Here we have calculated the shear modulus and Poisson's ratio for 20 crystals that contain platinum, using PBEsol as the method and the unnamed code as the program, and collected the results in a table.

```
crystal,shear modulus (GPa),Poisson's ratio
CuPt7 (Fm-3m),90,0.353
Ti3Co4Pt (R-3m),67,0.361
Ni3PtW (Cm),110,0.324
TaAg2Pt2 (Cm),81,0.328
HfAu7Pt (Imm2),25,0.433
Ba2SrPt3Sb3 (R32),23,0.343
TaPt5 (C2/m),107,0.334
Fe2Ni4Pt3 (C2/m),96,0.319
PtRhSi (half-Heusler),85,0.339
MnPtSb (half-Heusler),32,0.388
YPt3 (Cu3Au type),87,0.306
ZnCuAgPt (Pmm2),37,0.393
Al2Ni3Pt3 (Fmmm),100,0.306
Ti2Al2NiCu2Pt (P-4m2),55,0.356
Hf2InPt2Sb (I-42d),66,0.307
CrPd3Pt (Cm),72,0.339
YPt6B2 (P6/mmm),54,0.377
Al2CuPt (P4/mmm),49,0.366
Cu3AgPt2 (P3m1),71,0.338
La4Pt4Bi3Sb (P-43m),36,0.326
```

There is a clear inverse trend between the shear modulus and the Poisson's ratio. On the whole, the crystals with a higher shear modulus show a lower Poisson's ratio. An exception can be found in CuPt7 and Hf2InPt2Sb. With 90 GPa, CuPt7 has a higher shear modulus than Hf2InPt2Sb with 66 GPa, yet its Poisson's ratio (0.353) is higher than the Poisson's ratio of Hf2InPt2Sb (0.307).